Calculated band gap and density of crystals of space group I-42d

The table below summarises the band gap and density of 7 crystals of space group I-42d. All values were obtained from LDA calculations performed in the unnamed code.

| crystal | band gap (eV) | density (g/cm³) |
|---|---|---|
| ZnGeP2 | 1.06 | 4.33 |
| CO2 | 7.60 | 3.31 |
| SnO2 | 2.27 | 3.99 |
| ZnSnP2 | 0.81 | 4.71 |
| SiN2 | 0.00 | 1.92 |
| PbO2 | 0.34 | 7.03 |
| SiO2 | 5.76 | 2.26 |

For the crystals listed, knowledge of the density gives little indication of the band gap. Averaged over the 4 crystals that contain oxygen, the band gap is 3.99 eV. For the other crystals the mean is 0.62 eV. Across the table, the band gap spans from 0.00 eV in SiN2 up to 7.60 eV in CO2.